The table lists transverse speed of sound, Fermi velocity and Young's modulus for 9 crystals that contain platinum, calculated with r2SCAN in the unnamed plane-wave code.

```
crystal     structure  transverse speed of sound (km/s)  mean Fermi velocity (×10⁵ m/s)  Young's modulus (GPa)
DyPtBi   half-Heusler                             1.873                            0.49                    110
TaAlPt2        P4/mmm                             1.953                            4.93                    171
AgPt           P4/mmm                             1.692                            6.52                    123
Pt2RhIr          P3m1                             2.233                            3.54                    261
CoPt3      Cu3Au type                             2.304                            4.14                    259
NiPtW2           Pmmm                             2.309                            3.77                    261
CoPtSi   half-Heusler                             2.701                            6.67                    223
ThPt             Cmcm                             1.369                            5.82                     76
PdPt3      Cu3Au type                             1.782                            3.11                    167
```

The data show a tendency for a higher Young's modulus to go with a higher transverse speed of sound. The tendency does not hold for Pt2RhIr compared with CoPtSi. Although the Young's modulus of Pt2RhIr is higher (261 GPa against 223 GPa), its transverse speed of sound, 2.233 km/s, is lower than the 2.701 km/s of CoPtSi.